The table lists density, bulk modulus, Debye temperature and elastic constant C33 for 18 crystals that contain iron. All values were calculated with PET-OMat-S in UPET.

```
crystal	structure	density (g/cm³)	bulk modulus (GPa)	elastic Debye temperature (K)	C33 (GPa)
FeCo2Si6	P-3m1	4.9	143.07	531.71	253.21
InFe3O6	R3	5.6	171.80	523.30	222.81
Sc2Fe3Ru3C2	P-4m2	7.8	166.55	508.94	334.65
FeCo2Ni	P4/mmm	8.8	173.80	458.51	216.84
MnFeNi5Pd	P4/mmm	9.0	134.37	444.98	196.40
CrFeNiPt	P4mm	11.9	188.84	418.99	319.91
Fe6RuGe	P4/mmm	8.8	126.87	409.26	172.82
Fe9Co5Ni2	P4/mmm	8.2	169.08	403.11	197.83
Fe2NiPt	P4/mmm	12.0	173.22	389.63	310.16
MnFe2Pt	P-6m2	11.8	330.31	386.35	482.96
Ta2GaFe3	P6_3/mmc	12.2	192.85	378.21	314.05
MnFeSe2	P-3m1	6.9	106.19	335.07	187.47
FePdPt2	P4/mmm	15.5	183.42	298.08	251.61
Mn3GaFe3Bi	P-6m2	9.3	63.89	290.11	146.05
Fe3PdPt3	R3	14.3	179.47	281.46	280.12
Cs2ZrFe3F12	R-3m	3.8	31.07	258.09	55.92
Ga2FeSe4	I-42m	4.9	36.83	232.51	51.99
Fe2TeSe	P-6m2	7.3	59.73	191.55	59.57
```

No crystal here exceeds FePdPt2 in density, at 15.5 g/cm³. None falls below Cs2ZrFe3F12, at 3.8 g/cm³. Sorting by bulk modulus roughly sorts by density too. The crystals with a higher bulk modulus mostly show a higher density.

InFe3O6 goes against this trend. Its bulk modulus is higher than that of Mn3GaFe3Bi, 171.80 GPa against 63.89 GPa. Yet its density is lower, 5.6 g/cm³ against 9.3 g/cm³. One more case is MnFe2Pt against Fe3PdPt3. For bulk modulus, MnFe2Pt has 330.31 GPa and Fe3PdPt3 has 179.47 GPa. For density, MnFe2Pt has 11.8 g/cm³ and Fe3PdPt3 has 14.3 g/cm³. MnFe2Pt thus combines the higher bulk modulus with the lower density. InFe3O6 and Fe2NiPt match closely in bulk modulus (171.80 GPa, 173.22 GPa). They part clearly in density (5.6 g/cm³, 12.0 g/cm³).